## Calculated values of minimum direct gap, volume per atom and density for crystals that contain tin

We calculated the minimum direct gap, volume per atom and density of 7 crystals that contain tin with SCAN, running GPAW, and the values are set out in the table below. Unlike the other columns, the mean atomic mass was not calculated but taken from the chemical formula.

| crystal | structure | minimum direct gap (eV) | volume per atom (Å³) | mean atomic mass (u) | density (g/cm³) |
|---|---|---|---|---|---|
| CsKSnH6O6 | R3 | 4.42 | 11.62 | 26 | 3.742 |
| MgCdSn2O6 | R3 | 2.57 | 12.00 | 47 | 6.508 |
| SiSn3O8 | R-3 | 2.20 | 9.97 | 43 | 7.106 |
| SnO2 | P4_2/mnm | 1.86 | 11.98 | 50 | 6.964 |
| SiSn | zinc blende | 0.95 | 27.01 | 73 | 4.512 |
| SiSn | P3m1 | 0.71 | 26.93 | 73 | 4.526 |
| Si6GeSn | P-42m | 0.35 | 21.94 | 45 | 3.405 |

The largest volume per atom in the table was that of SiSn (zinc blende), 27.01 Å³, and the smallest was that of SiSn3O8, 9.97 Å³. The mean atomic mass and the volume per atom went largely together: a higher mean atomic mass usually came with a larger volume per atom. One exception was SnO2: its mean atomic mass was higher than that of Si6GeSn (50 u against 45 u), yet its volume per atom, 11.98 Å³, was smaller than the 21.94 Å³ of Si6GeSn. For the 4 crystals that contain oxygen, the mean volume per atom was 11.39 Å³. For the rest of the table it was 25.29 Å³.